**Change in volume per atom and gap between filled and empty levels for a set of point defects in crystals that contain zinc**

Listed here are the change in volume per atom and gap between filled and empty levels of 6 point defects in crystals that contain zinc. All values were obtained from BEEF-vdW calculations run in VASP 6.6.1.

| crystal | crystal structure | defect | change in volume (%) | gap between filled and empty levels (eV) |
|---|---|---|---|---|
| ZnSiO3 | R-3 | In-doped, cell of 40 atoms | 3.96 | 0.000 |
| ZnO | wurtzite | Se-doped, cell of 36 atoms | 2.54 | 0.453 |
| Cu2ZnSnS4 | I-4 | Na-doped, cell of 32 atoms | 1.99 | 0.000 |
| ZnS | zinc blende | Si-doped, cell of 32 atoms | 1.21 | 0.000 |
| ZnCu2GeS4 | I-42m | Si-doped, cell of 40 atoms | -0.82 | 0.489 |
| ZnTe | zinc blende | Be-doped, cell of 32 atoms | -1.69 | 1.115 |

Where a crystal has a larger gap between filled and empty levels than another, its change in volume per atom is in most cases smaller. An exception is found for Se-doped ZnO and Si-doped ZnS: Se-doped ZnO has the larger gap between filled and empty levels of the two (0.453 eV against 0.000 eV), yet its change in volume per atom is larger (2.54 % against 1.21 %).